The following values of density of states near the Fermi level, degree of spin polarisation near the Fermi level and maximum atomic spin moment were obtained by calculation for 18 crystals that contain manganese. All calculations used PBE as implemented in FLEUR MaX-R8.1. Structural relaxation had been carried out earlier with LDA, not with the method of these calculations.

```json
[
  {"crystal": "TiMnPb2O6", "structure": "P4/mmm", "DOS within 0.2 eV of the Fermi level (states/eV per atom)": 0.116, "degree of spin polarisation (%)": 92.1, "max. spin moment of an atom (μB)": 2.494},
  {"crystal": "MnAl2Ni", "structure": "P4/mmm", "DOS within 0.2 eV of the Fermi level (states/eV per atom)": 0.420, "degree of spin polarisation (%)": 29.1, "max. spin moment of an atom (μB)": 1.956},
  {"crystal": "MnSiSb2", "structure": "P3m1", "DOS within 0.2 eV of the Fermi level (states/eV per atom)": 0.480, "degree of spin polarisation (%)": 39.6, "max. spin moment of an atom (μB)": 3.282},
  {"crystal": "MnZn3", "structure": "Cu3Au type", "DOS within 0.2 eV of the Fermi level (states/eV per atom)": 0.499, "degree of spin polarisation (%)": 5.1, "max. spin moment of an atom (μB)": 2.137},
  {"crystal": "MnGaPt", "structure": "P6_3/mmc", "DOS within 0.2 eV of the Fermi level (states/eV per atom)": 0.522, "degree of spin polarisation (%)": 30.0, "max. spin moment of an atom (μB)": 3.216},
  {"crystal": "MnCrAl2", "structure": "Heusler", "DOS within 0.2 eV of the Fermi level (states/eV per atom)": 0.535, "degree of spin polarisation (%)": 57.1, "max. spin moment of an atom (μB)": 2.174},
  {"crystal": "MnCrGe2", "structure": "Heusler", "DOS within 0.2 eV of the Fermi level (states/eV per atom)": 0.558, "degree of spin polarisation (%)": 46.9, "max. spin moment of an atom (μB)": 1.877},
  {"crystal": "MnNiP", "structure": "P-62m", "DOS within 0.2 eV of the Fermi level (states/eV per atom)": 0.594, "degree of spin polarisation (%)": 64.5, "max. spin moment of an atom (μB)": 2.197},
  {"crystal": "MnCrGa2", "structure": "Heusler", "DOS within 0.2 eV of the Fermi level (states/eV per atom)": 0.594, "degree of spin polarisation (%)": 52.7, "max. spin moment of an atom (μB)": 2.091},
  {"crystal": "LaMn2BiSb", "structure": "P3m1", "DOS within 0.2 eV of the Fermi level (states/eV per atom)": 0.594, "degree of spin polarisation (%)": 6.9, "max. spin moment of an atom (μB)": 3.486},
  {"crystal": "Mn3GaN", "structure": "Pm-3m", "DOS within 0.2 eV of the Fermi level (states/eV per atom)": 0.619, "degree of spin polarisation (%)": 26.8, "max. spin moment of an atom (μB)": 0.890},
  {"crystal": "MnSi", "structure": "P2_13", "DOS within 0.2 eV of the Fermi level (states/eV per atom)": 0.657, "degree of spin polarisation (%)": 35.8, "max. spin moment of an atom (μB)": 0.909},
  {"crystal": "Mn6ZnGeC2", "structure": "P4/mmm", "DOS within 0.2 eV of the Fermi level (states/eV per atom)": 0.721, "degree of spin polarisation (%)": 37.5, "max. spin moment of an atom (μB)": 1.677},
  {"crystal": "MnRh", "structure": "CsCl type", "DOS within 0.2 eV of the Fermi level (states/eV per atom)": 0.725, "degree of spin polarisation (%)": 74.4, "max. spin moment of an atom (μB)": 3.341},
  {"crystal": "MnPd3", "structure": "Cu3Au type", "DOS within 0.2 eV of the Fermi level (states/eV per atom)": 0.961, "degree of spin polarisation (%)": 2.4, "max. spin moment of an atom (μB)": 3.694},
  {"crystal": "MnAl", "structure": "CsCl type", "DOS within 0.2 eV of the Fermi level (states/eV per atom)": 0.978, "degree of spin polarisation (%)": 83.4, "max. spin moment of an atom (μB)": 1.811},
  {"crystal": "MnNi3", "structure": "Cu3Au type", "DOS within 0.2 eV of the Fermi level (states/eV per atom)": 1.106, "degree of spin polarisation (%)": 15.0, "max. spin moment of an atom (μB)": 2.902},
  {"crystal": "MnFeCo3Pt3", "structure": "Pmmm", "DOS within 0.2 eV of the Fermi level (states/eV per atom)": 1.242, "degree of spin polarisation (%)": 4.0, "max. spin moment of an atom (μB)": 2.892}
]
```

Of all entries, TiMnPb2O6 has the highest degree of spin polarisation near the Fermi level (92.1 %) and MnPd3 the lowest (2.4 %). Within this set, the degree of spin polarisation near the Fermi level gives no clear indication of the density of states near the Fermi level.

Calculations of this kind do not show whether all of these crystals can be made, and some of them exist only on paper.